Crystals of space group P-43m that contain arsenic, computed Debye temperature, lattice parameter a and Poisson's ratio

For 9 crystals of space group P-43m that contain arsenic, the Debye temperature, lattice parameter a and Poisson's ratio were calculated in VASP 6.6.1 with LDA. The results are tabulated here.

```
crystal   elastic Debye temperature (K)  a (Å)  Poisson's ratio
Sn3As4                              227   5.70           0.2698
In4As3P                             251   5.99           0.3028
Ga4Sb3As                            274   5.95           0.2559
Ge3As4                              287   5.38           0.2621
Ga3InAs4                            308   5.72           0.2654
Ga4SbAs3                            315   5.73           0.2501
Si3As4                              377   5.26           0.2378
B4As3N                              794   4.47           0.1641
B4AsN3                             1249   3.92           0.1611
```

B4AsN3 sits at the bottom in lattice parameter a with 3.92 Å. In4As3P sits at the top with 5.99 Å. In most cases, the Debye temperature is lower where the lattice parameter a is larger. One case against the trend: for Ga4Sb3As the lattice parameter a is 5.95 Å and the Debye temperature is 274 K, for Sn3As4 the lattice parameter a is 5.70 Å and the Debye temperature is 227 K. The larger lattice parameter a here comes with the higher Debye temperature.